This table lists shear modulus, density and Poisson's ratio for 8 crystals of space group R-3c, all calculated with MACE-MPA-0 in MACE 0.3.16.

```
crystal,shear modulus (GPa),density (g/cm³),Poisson's ratio
Al2O3,143.8,3.876,0.24
ScBS3,30.7,2.619,0.32
Cu5Mo,46.0,9.035,0.37
HfZnO3,86.8,8.036,0.30
HgGeO3,77.2,9.391,0.30
Zr3N,55.6,6.555,0.32
Ga2O3,83.8,6.250,0.31
ScBO3,75.6,3.341,0.28
```

The range of Poisson's ratio runs from 0.24 for Al2O3 up to 0.37 for Cu5Mo. Shear modulus and Poisson's ratio mostly pull in opposite directions in this table. Ga2O3 and ScBO3 don't follow the trend. The shear modulus of Ga2O3 is 83.8 GPa, that of ScBO3 75.6 GPa, yet Ga2O3 has the higher Poisson's ratio: 0.31 against 0.28. Averaged over the 5 crystals that contain oxygen, Poisson's ratio comes to 0.29. For all the others it's 0.34.